## Table of minimum optical phonon frequency, maximum zone-centre phonon frequency without LO shift, mean nearest-neighbour distance and density of states near the Fermi level, crystals that contain tellurium

Calculated values of minimum optical phonon frequency, maximum zone-centre phonon frequency without LO shift, mean nearest-neighbour distance and density of states near the Fermi level follow for 7 crystals that contain tellurium. Method: PBEsol. Program: unnamed code.

| crystal | structure | min. optical phonon at Γ (cm⁻¹) | max. phonon at Γ, no LO shift (cm⁻¹) | mean nearest-neighbour distance (Å) | DOS within 0.2 eV of the Fermi level (states/eV per atom) |
|---|---|---|---|---|---|
| YTe | WC type | 161.3 | 184 | 3.0739 | 1.320 |
| CoTe | NiAs type | 104.4 | 244 | 2.5765 | 0.790 |
| RbAuTe2 | P6_3/mmc | -30.6 | 129 | 3.0433 | 1.018 |
| Hg2TeS | R3m | 18.8 | 239 | 2.6092 | 0.086 |
| ZrNbTe2Se2 | P2/m | 91.3 | 256 | 2.6826 | 0.574 |
| MnTe | NiAs type | 120.0 | 177 | 2.7686 | 0.974 |
| SrCuTeO | Cmcm | -162.0 | 575 | 2.1267 | 0.520 |

YTe has the largest mean nearest-neighbour distance in the table, at 3.0739 Å. SrCuTeO has the smallest, at 2.1267 Å. Sorting by mean nearest-neighbour distance roughly sorts by density of states near the Fermi level too. A larger mean nearest-neighbour distance mostly means a higher density of states near the Fermi level. Hg2TeS and CoTe go against this. Hg2TeS has the larger mean nearest-neighbour distance (2.6092 Å against 2.5765 Å), yet its density of states near the Fermi level is lower: 0.086 states/eV per atom against 0.790 states/eV per atom. A similar mean nearest-neighbour distance does not mean a similar density of states near the Fermi level. CoTe and Hg2TeS show 2.5765 Å and 2.6092 Å, but 0.790 states/eV per atom and 0.086 states/eV per atom. The table lists imaginary frequencies as negative numbers. If one appears, the structure is not stable in this form.